LDA calculations with PySCF were performed for 12 films that contain tellurium, and the resulting band gap, ionisation energy and electron affinity are given in the table. Prior to these calculations, all structures were relaxed with PBE.

```
crystal,crystal structure,film,band gap (eV),ionisation energy (eV),electron affinity (eV)
TlMo3Te3(0001),P6_3/m,9.2 Å,0.20,4.79,4.591
CdSnTe2(11-20),R-3m,8.9 Å,0.30,4.83,4.531
Pb3Te2Se(10-10),P-3m1,11.8 Å,0.40,4.83,4.429
GeSn4Te4Se(11-20),R3m,6.6 Å,0.50,4.94,4.446
Ge2SnTe3(010),Cm,4.3 Å,0.65,4.98,4.333
Hg2TeSe(11-20),P3m1,9.1 Å,0.74,5.46,4.719
PbTe(001),rock salt,19.7 Å,0.98,5.03,4.057
CdTe(10-10),wurtzite,16.2 Å,0.99,5.47,4.483
Ge2SnTe2S(010),Cm,4.2 Å,1.00,5.09,4.093
Pb2TeS(11-20),R-3m,8.9 Å,1.10,5.02,3.915
Li4In2Te3(111),–,"11 Å, In at the surface",1.62,4.61,2.989
Li2Te(111),–,"11 Å, Li at the surface",2.99,4.88,1.894
```

The largest band gap is found for Li2Te(111) (2.99 eV), the smallest for TlMo3Te3(0001) (0.20 eV). A larger electron affinity is generally accompanied by a smaller band gap, although the trend is not strict. An exception is provided by Hg2TeSe(11-20) and Pb3Te2Se(10-10): Hg2TeSe(11-20) has the larger electron affinity (4.719 eV against 4.429 eV), yet its band gap is larger (0.74 eV against 0.40 eV).